Computed maximum atomic spin moment and substitution energy: point defects in crystals that contain oxygen

Using the unnamed code with r2SCAN, we computed maximum atomic spin moment and substitution energy for 10 point defects in crystals that contain oxygen. The values follow.

| crystal | crystal structure | defect | max. spin moment of an atom (μB) | substitution energy (eV) |
|---|---|---|---|---|
| BiFeO3 | R3c | Co-doped, cell of 30 atoms | 3.75 | 1.6 |
| NiO | R-3m | Mn-doped, cell of 28 atoms | 4.23 | −1.5 |
| Y2O3 | C2/m | Si-doped, cell of 45 atoms | 0.80 | 10.6 |
| VO2 | P4_2/mnm | Fe-doped, cell of 24 atoms | 3.93 | 3.3 |
| ScTaPb2O6 | Amm2 | In-doped, cell of 30 atoms | 0.14 | 1.1 |
| TaNbO5 | Pm | N-doped, cell of 28 atoms | 0.63 | 5.3 |
| CuMoO4 | P-1 | F-doped, cell of 24 atoms | 0.61 | −1.1 |
| CdSnO3 | Pnma | Ga-doped, cell of 40 atoms | 0.13 | 1.9 |
| AlCuO2 | P6_3/mmc | As-doped, cell of 32 atoms | 0.21 | 7.9 |
| MgSiO3 | C2/c | Bi-doped, cell of 40 atoms | 0.27 | 8.0 |

Of all entries, Si-doped Y2O3 has the highest substitution energy, at 10.6 eV, and Mn-doped NiO the lowest, at −1.5 eV. Sorting by the maximum atomic spin moment gives no clear trend in the substitution energy. All defects are neutral. Their energies refer to atoms exchanged with the pure elements.